The following table contains calculated minimum optical phonon frequency and volume per atom for 9 crystals of space group I4/mmm. All calculations used LDA and were run in CP2K.

| crystal | min. optical phonon at Γ (cm⁻¹) | volume per atom (Å³) |
|---|---|---|
| Cr2Tl | 123.05 | 14.347 |
| Ca4Sb2O | 82.09 | 24.057 |
| Ge3Te2S | -132.87 | 23.290 |
| MnSi2 | 281.95 | 11.226 |
| Ti2Ag | 133.06 | 16.117 |
| LaCd4 | 48.44 | 24.214 |
| VCo2Si2 | 135.39 | 11.726 |
| Zr2N2O | 152.25 | 17.173 |
| VAl3 | 224.03 | 13.873 |

The values of volume per atom span the interval between 11.226 Å³, for MnSi2, and 24.214 Å³, for LaCd4. The minimum optical phonon frequency and the volume per atom are inversely correlated in this set: a higher minimum optical phonon frequency is mostly accompanied by a smaller volume per atom. Zr2N2O and Cr2Tl depart from this trend: Zr2N2O has the higher minimum optical phonon frequency (152.25 cm⁻¹ against 123.05 cm⁻¹), yet its volume per atom is larger (17.173 Å³ against 14.347 Å³). In the phonon frequencies tabulated below, a negative entry stands for an imaginary frequency. Such a mode means that the structure is unstable in this form.